## Results for crystals of three elements: minimum direct gaps

Calculations with evGW0@r2SCAN in VASP 6.6.1 gave the minimum direct gaps of 6 crystals of three elements. These values are collected in the table. The structures used here come from an earlier relaxation with r2SCAN. The mean atomic mass comes from the formula alone. No calculation is needed for it.

```
crystal,minimum direct gap (eV),mean atomic mass (u)
BaPtS3 (P6_3/mmc),2.10,85.72
Hf2CN4 (P-3m1),3.86,60.72
KIrS2 (P-3m1),2.39,73.86
PtSnS4 (Imma),2.06,73.67
HfSiO4 (F-43m),7.44,45.10
CdTiO3 (R3c),4.19,41.65
```

In most pairs of crystals, the one with the larger minimum direct gap has the lower mean atomic mass. Check BaPtS3 and PtSnS4 for yourself. BaPtS3 has the larger minimum direct gap (2.10 eV, against 2.06 eV for PtSnS4), yet its mean atomic mass (85.72 u) is higher than that of PtSnS4 (73.67 u).

HfSiO4 has the largest minimum direct gap in the table, at 7.44 eV. PtSnS4 has the smallest, at 2.06 eV. Split the table in two. The 3 crystals that contain sulfur average 2.18 eV in minimum direct gap. The others average 5.16 eV.